### Calculated values of outward shift of the neighbours, maximum gap near the Fermi level, maximum shift of a host atom and maximum atomic spin moment for point defects in crystals that contain strontium

We calculate the outward shift of the neighbours, maximum gap near the Fermi level, maximum shift of a host atom and maximum atomic spin moment of 9 point defects in crystals that contain strontium with PBE in VASP, and the table below gives the results.

\begin{tabular}{lrrrrrr}
\hline
crystal & crystal structure & defect & mean outward shift of neighbours (Å) & max. gap near the Fermi level (eV) & max. shift of a host atom (Å) & max. spin moment of an atom (μB) \\
\hline
SrTiO3 & cubic perovskite & Ti-on-Sr antisite, cell of 40 atoms & 0.0 & 1.66 & 0.0 & 1.52 \\
Sr2LiCoN2 & P4\_2/mnm & Li-on-Co antisite, cell of 24 atoms & 0.1 & 0.40 & 0.1 & 1.54 \\
Sr3P2O8 & R-3m & Sr vacancy (6-fold site), cell of 51 atoms & 0.1 & 5.40 & 0.1 & 0.11 \\
Sr2Li2Mg2O5 & P-3m1 & Sr vacancy, cell of 32 atoms & 0.2 & 3.70 & 0.2 & 0.20 \\
Ba2SrSn3O9 & P-3m1 & Sn vacancy (site 1 of 2), cell of 29 atoms & 0.1 & 0.98 & 0.2 & 0.52 \\
Sr2VCrO6 & Fm-3m & Cr vacancy, cell of 39 atoms & 0.2 & 0.20 & 0.3 & 1.78 \\
Sr2ZrSnO6 & I4/m & Sr-on-Zr antisite, cell of 40 atoms & 0.2 & 3.96 & 0.3 & 0.22 \\
Sr2FeH6 & Fm-3m & Fe vacancy, cell of 35 atoms & 0.4 & 0.97 & 0.4 & 0.74 \\
Sr2TaAlO6 & Fm-3m & Sr-on-Ta antisite, cell of 40 atoms & 0.2 & 3.56 & 0.5 & 0.25 \\
\hline
\end{tabular}

The maximum gap near the Fermi level ranges from 0.20 eV for the Cr vacancy in Sr2VCrO6 to 5.40 eV for the Sr vacancy in Sr3P2O8. Crystals with a larger maximum atomic spin moment mostly have a smaller maximum gap near the Fermi level. The Ti-on-Sr antisite in SrTiO3 and the Sn vacancy in Ba2SrSn3O9 go against this tendency: the Ti-on-Sr antisite in SrTiO3 has the larger maximum atomic spin moment (1.52 μB against 0.52 μB), yet its maximum gap near the Fermi level is larger, 1.66 eV against 0.98 eV.